Point defects in crystals that contain selenium: change in volume per atom and maximum gap near the Fermi level

This data set contains 19 point defects in crystals that contain selenium. For each, GPAW with PBE+D3(BJ) provides the calculated change in volume per atom and maximum gap near the Fermi level.

| crystal | crystal structure | defect | change in volume (%) | max. gap near the Fermi level (eV) |
|---|---|---|---|---|
| SiSe2 | Ibam | 25% B | -7.18 | 1.01 |
| SnSeS | P3m1 | P-doped, cell of 24 atoms | -2.57 | 0.21 |
| MoSeS | P-6m2 | 12.5% P | -1.21 | 0.41 |
| ZrHf3Se4S4 | P3m1 | P-doped, cell of 36 atoms | -1.10 | 0.39 |
| Se5S | C2 | Sb-doped, cell of 36 atoms | -0.80 | 0.39 |
| WMo3TeSe7 | Cm | S-doped, cell of 24 atoms | -0.71 | 0.69 |
| ZnSe | wurtzite | 16.7% Cu, +2% biaxial strain in the (0001) plane | -0.69 | 1.08 |
| As2Se3 | C2/m | S-doped, cell of 30 atoms | -0.63 | 0.59 |
| MoSe2 | P6_3/mmc | Br-doped, cell of 24 atoms | -0.12 | 0.51 |
| WMoSe2S2 | P-3m1 | Ta-doped, cell of 36 atoms | 0.03 | 0.47 |
| ZrSnSe3S | P3m1 | Br-doped, −1% biaxial strain in the (0001) plane, cell of 24 atoms | 0.38 | 0.27 |
| W2SeS3 | P-3m1 | 16.7% As | 0.40 | 0.28 |
| Mo2SeS3 | Cm | 12.5% Ta | 0.59 | 0.55 |
| Sn3Se5S | P3m1 | Cl-doped, cell of 36 atoms | 0.60 | 0.41 |
| GeSn4Se5S5 | P3m1 | 6.67% Cl | 0.77 | 0.20 |
| Ga2In2SeS3 | P3m1 | Br-doped, cell of 32 atoms | 0.96 | 0.63 |
| Ga4Te2SeS | P3m1 | 6.25% Sn | 1.34 | 0.22 |
| W3MoSe8 | Pmm2 | Te-doped, cell of 24 atoms | 1.51 | 0.77 |
| ZrSn3Se8 | P-3m1 | 12.5% I | 7.77 | 0.51 |

The table's largest maximum gap near the Fermi level belongs to ZnSe with 16.7% Cu (1.08 eV), its smallest to GeSn4Se5S5 with 6.67% Cl (0.20 eV). In these data, the maximum gap near the Fermi level does not follow the change in volume per atom in any clear way. Averaged over the 12 crystals that contain sulfur, the maximum gap near the Fermi level comes to 0.37 eV. The other crystals give a mean of 0.74 eV.